I calculated the volume per atom, formation energy, net spin moment per atom and band gap on the k-point mesh of 8 crystals that contain magnesium with PBE+U, running VASP, and set out the values in the table below. Zero stands for any gap under 0.1 eV.

```json
[
  {"crystal": "Mg4Fe6O13 (Fmm2)", "volume per atom (Å³)": 14.1, "formation energy (eV/atom)": -2.06, "net moment per atom (μB)": 0.00, "gap on the k-point mesh (eV)": 2.9},
  {"crystal": "Ba2Mg2CoF10 (C2/m)", "volume per atom (Å³)": 13.9, "formation energy (eV/atom)": -3.70, "net moment per atom (μB)": 0.00, "gap on the k-point mesh (eV)": 3.6},
  {"crystal": "Mg2CdCo2O5 (P1)", "volume per atom (Å³)": 10.6, "formation energy (eV/atom)": -1.95, "net moment per atom (μB)": 0.00, "gap on the k-point mesh (eV)": 1.8},
  {"crystal": "MgVCrO4 (C2/c)", "volume per atom (Å³)": 11.0, "formation energy (eV/atom)": -2.68, "net moment per atom (μB)": 0.00, "gap on the k-point mesh (eV)": 1.9},
  {"crystal": "Mg3MnCr8O16 (Cm)", "volume per atom (Å³)": 11.0, "formation energy (eV/atom)": -2.56, "net moment per atom (μB)": 0.18, "gap on the k-point mesh (eV)": 2.9},
  {"crystal": "MgV3HgO8 (P6_3mc)", "volume per atom (Å³)": 12.2, "formation energy (eV/atom)": -2.23, "net moment per atom (μB)": 0.23, "gap on the k-point mesh (eV)": 1.3},
  {"crystal": "MgNiCuF6 (P-31c)", "volume per atom (Å³)": 11.4, "formation energy (eV/atom)": -2.61, "net moment per atom (μB)": 0.33, "gap on the k-point mesh (eV)": 0.0},
  {"crystal": "Mg2MnCr2O8 (Pmn2_1)", "volume per atom (Å³)": 10.7, "formation energy (eV/atom)": -2.32, "net moment per atom (μB)": 0.54, "gap on the k-point mesh (eV)": 0.6}
]
```

There is a tendency, though not a strict one, for the net spin moment per atom to decrease as the band gap on the k-point mesh increases. I note an exception in Mg3MnCr8O16 and Mg2CdCo2O5. Although Mg3MnCr8O16 has a larger band gap on the k-point mesh (2.9 eV) than Mg2CdCo2O5 (1.8 eV), its net spin moment per atom of 0.18 μB is larger than the 0.00 μB found for Mg2CdCo2O5.